UPET 0.3.1 calculations with PET-MAD-S 1.6 gave the density, mean nearest-neighbour distance and formation energy of the 8 crystals that contain indium set out in the table. The column of mean atomic mass comes from the chemical formula, not from the calculations.

```json
[
  {"crystal": "In4BiSbP2", "structure": "Cm", "density (g/cm³)": 5.7, "mean nearest-neighbour distance (Å)": 2.64, "formation energy (eV/atom)": -0.189, "mean atomic mass (u)": 106.50},
  {"crystal": "AlGa2In3N6", "structure": "P3m1", "density (g/cm³)": 6.2, "mean nearest-neighbour distance (Å)": 1.99, "formation energy (eV/atom)": -0.461, "mean atomic mass (u)": 49.58},
  {"crystal": "Ga2InAs2P", "structure": "I-4m2", "density (g/cm³)": 5.1, "mean nearest-neighbour distance (Å)": 2.46, "formation energy (eV/atom)": -0.412, "mean atomic mass (u)": 72.51},
  {"crystal": "Sc6GaInN8", "structure": "C2", "density (g/cm³)": 5.2, "mean nearest-neighbour distance (Å)": 2.21, "formation energy (eV/atom)": -1.661, "mean atomic mass (u)": 35.40},
  {"crystal": "Cs2ScInBr6", "structure": "Fm-3m", "density (g/cm³)": 4.0, "mean nearest-neighbour distance (Å)": 2.98, "formation energy (eV/atom)": -1.915, "mean atomic mass (u)": 90.50},
  {"crystal": "ScInN2", "structure": "Pmmn", "density (g/cm³)": 6.5, "mean nearest-neighbour distance (Å)": 2.25, "formation energy (eV/atom)": -1.071, "mean atomic mass (u)": 46.95},
  {"crystal": "InPb4Te5", "structure": "I4/mmm", "density (g/cm³)": 7.6, "mean nearest-neighbour distance (Å)": 3.23, "formation energy (eV/atom)": -0.494, "mean atomic mass (u)": 158.16},
  {"crystal": "Al2Ga3InN6", "structure": "Cm", "density (g/cm³)": 5.5, "mean nearest-neighbour distance (Å)": 1.93, "formation energy (eV/atom)": -0.865, "mean atomic mass (u)": 38.50}
]
```

On the whole, crystals with a larger mean nearest-neighbour distance also have a higher mean atomic mass. The tendency is not without exceptions. It does not hold for Sc6GaInN8 against AlGa2In3N6: mean nearest-neighbour distance 2.21 Å against 1.99 Å, but mean atomic mass 35.40 u against 49.58 u, so the mean atomic mass of Sc6GaInN8 is lower. The largest mean nearest-neighbour distance in the table belongs to InPb4Te5 (3.23 Å), and the smallest to Al2Ga3InN6 (1.93 Å). It should be kept in mind that calculations of this sort leave open whether all these crystals can be made, and that some are only hypothetical.